The values in this table come from r2SCAN calculations in the unnamed plane-wave code and cover the lattice parameter b, lattice parameter a and Young's modulus of 8 crystals of space group Pm that contain phosphorus.

```
crystal        b (Å)   a (Å)  Young's modulus (GPa)
Li6AsPO8       6.176  4.8812                    109
Al3In3SbAs2P3  4.125  5.7990                     93
Al3GaP4        3.863  6.3508                    130
Al4As3P        3.971  6.5290                    114
Ga3InAs2P2     3.997  6.5959                    112
GaInAsP        4.064  6.7105                    100
GaIn3P4        4.082  6.7209                     97
GaIn3As2P2     4.147  6.8246                     88
```

Ranking the crystals by lattice parameter b and by Young's modulus gives broadly opposite orders, with a larger lattice parameter b usually meaning a lower Young's modulus. The tendency does not hold between Li6AsPO8 and Al3In3SbAs2P3: the lattice parameter b is 6.176 Å for Li6AsPO8 and 4.125 Å for Al3In3SbAs2P3, but the Young's modulus is 109 GPa for Li6AsPO8 and 93 GPa for Al3In3SbAs2P3, so Li6AsPO8 has the higher Young's modulus.

Among the 5 crystals that contain indium, the mean Young's modulus is 98 GPa, against 118 GPa for all other entries. The Young's modulus ranges from 88 GPa for GaIn3As2P2 to 130 GPa for Al3GaP4. Calculations of this kind do not show whether all of these crystals can be made, and some of them exist only on paper.